**Results for point defects in crystals that contain antimony: substitution energy, distance to the site's neighbours and change in volume per atom**

Calculated substitution energy, distance to the site's neighbours and change in volume per atom are given for 17 point defects in crystals that contain antimony. The calculations used PBEsol and were run in VASP 6.6.1.

```
crystal	crystal structure	defect	substitution energy (eV)	mean distance to neighbours (Å)	change in volume (%)
BaMn2Sb2	I4/mmm	Sr-doped, cell of 25 atoms	0.335	3.5311	-0.9
GeSb2Te4	R-3m	Br-doped, cell of 28 atoms	-0.300	3.2647	0.1
SbSeBr	Pnma	I-doped, cell of 24 atoms	0.297	3.1286	1.2
Mg3Sb2	P-3m1	In-doped, cell of 30 atoms	0.921	3.0277	0.8
In3Sb2As	P-3m1	Se-doped, cell of 24 atoms	-0.866	2.9064	0.6
GaInSbP	P3m1	Pb-doped, cell of 36 atoms	0.985	2.7729	1.1
AlIn4Sb4As	R3m	Hg-doped, cell of 30 atoms	0.611	2.7595	-0.5
OsSb2	Pnnm	Ta-doped, cell of 24 atoms	1.024	2.7324	1.9
BaPtSb	P-6m2	Bi-doped, cell of 24 atoms	0.609	2.7187	0.6
Al3Sb2As	P3m1	Sn-doped, cell of 36 atoms	0.925	2.6218	-0.1
In2SbAs	R3m	Ge-doped, cell of 28 atoms	0.609	2.6026	-1.6
AlGaSbAs	Pmm2	Ge-doped, cell of 32 atoms	0.973	2.6025	0.7
Ga3SbAs2	P3m1	Se-doped, cell of 24 atoms	-0.472	2.5927	1.6
NbCoSb	half-Heusler	Sn-doped, cell of 24 atoms	-0.441	2.5918	0.0
AlInSbN	R3m	Ge-doped, cell of 28 atoms	-0.007	2.4952	-2.3
Al2GaSb3	I-4m2	Ge-doped, cell of 30 atoms	0.747	2.4691	-1.5
Al3SbAsP	P3m1	Si-doped, +2.4% biaxial strain in the (0001) plane, cell of 24 atoms	0.960	2.4537	-0.5
```

At the upper end of the substitution energy range is Ta-doped OsSb2 with 1.024 eV. At the lower end is Se-doped In3Sb2As with −0.866 eV. No clear relation between the substitution energy and the change in volume per atom is apparent in this table. Only neutral defects are considered. Atoms are exchanged with the pure elements.